In this round I calculated mean nearest-neighbour distance and band gap for 11 films that contain aluminium using GPAW with PBE, and I list the values here.

| crystal | crystal structure | film | mean nearest-neighbour distance (Å) | band gap (eV) |
|---|---|---|---|---|
| AlAs(11-20) | wurtzite | 4.0 Å | 2.422 | 2.01 |
| AlCuO2(11-20) | P6_3/mmc | 7.2 Å | 1.849 | 1.48 |
| VAlO4(100) | I-4m2 | 7.4 Å | 1.756 | 1.33 |
| Al6Cu2Ru(10-10) | P-3m1 | 3.5 Å | 2.437 | 0.00 |
| Li6AlGa2In(11-20) | – | 9 Å, Al at the surface | 2.716 | 0.00 |
| Al3CuAg(11-20) | P3m1 | 6.4 Å | 2.566 | 0.00 |
| Ta2Al3Ga3(100) | – | 8 Å, Ga at the surface | 2.724 | 0.00 |
| AlCu2Mo(110) | P4/mmm | 7.9 Å | 2.511 | 0.00 |
| ZnAl2(0001) | – | 7 Å, Al at the surface | 2.633 | 0.00 |
| TaAl12(001) | Im-3 | 3.8 Å | 2.720 | 0.00 |
| AlNi(110) | CsCl type | 10.2 Å | 2.470 | 0.00 |

Among these results, VAlO4(100) has the smallest mean nearest-neighbour distance (1.756 Å) and Ta2Al3Ga3(100) the largest mean nearest-neighbour distance (2.724 Å). I see a general tendency for a larger band gap to go with a smaller mean nearest-neighbour distance. The trend does not hold for AlAs(11-20) and VAlO4(100). Although the band gap of AlAs(11-20) is larger (2.01 eV compared with 1.33 eV), its mean nearest-neighbour distance of 2.422 Å is larger than the 1.756 Å of VAlO4(100).